Crystals of space group R3 that contain oxygen: minimum direct gap, density and volume per atom

We calculated the minimum direct gap, density and volume per atom of 7 crystals of space group R3 that contain oxygen. The method was PBE, and the program was VASP. Unlike the other columns, the mean atomic mass is not computed. It is fixed by the composition.

| crystal | mean atomic mass (u) | minimum direct gap (eV) | density (g/cm³) | volume per atom (Å³) |
|---|---|---|---|---|
| MgZnSi2O6 | 24 | 4.5 | 4.4 | 9.2 |
| Na3VH6O7 | 14 | 3.9 | 2.4 | 9.8 |
| Al3Ga3WO12 | 35 | 3.1 | 5.9 | 9.9 |
| LaGaB2O6 | 33 | 3.7 | 4.5 | 12.1 |
| HfZn2PbO6 | 61 | 1.4 | 8.2 | 12.4 |
| AlBiO3 | 57 | 2.7 | 7.5 | 12.6 |
| MgSO | 24 | 2.1 | 2.9 | 13.8 |

Of all crystals listed, HfZn2PbO6 has the highest density (8.2 g/cm³). Na3VH6O7 has the lowest density (2.4 g/cm³). There is a tendency for mean atomic mass and density to move in the same direction. Crystals with a higher mean atomic mass mostly show a higher density. The relation used here is simple. Density equals the mean atomic mass in u divided by the volume per atom in Å³, times 1.6605 for a result in g/cm³. Volumes from PBE tend to be slightly larger than measured volumes. As a result, the calculated densities are slightly too low.